## Calculated densities of states near the Fermi level of crystals that contain lead

The table below lists the densities of states near the Fermi level of 10 crystals that contain lead, calculated with rev-vdW-DF2 in VASP. All structures had first been relaxed with a separate method, PBEsol. You can get the mean atomic mass from the formula alone, without any calculation of the crystal.

```
crystal,DOS within 0.2 eV of the Fermi level (states/eV per atom),mean atomic mass (u)
RhPbBi (Ima2),0.58,173.0
YAuPb (half-Heusler),0.08,164.4
LaGaPb (P6_3/mmc),0.33,138.6
LaTiPb (P6_3/mmc),1.13,131.3
La2HgSi2Pb (Imm2),0.39,123.6
Mg2ZnPb2 (P2/c),0.42,105.7
SnPbTeO2 (I4mm),0.30,97.1
Si5Pb3 (Cm),0.34,95.3
GePbTeO2 (I4mm),0.44,87.9
TiPbTeO2 (I4mm),0.28,82.9
```

Knowing the mean atomic mass of a crystal here tells you little about its density of states near the Fermi level.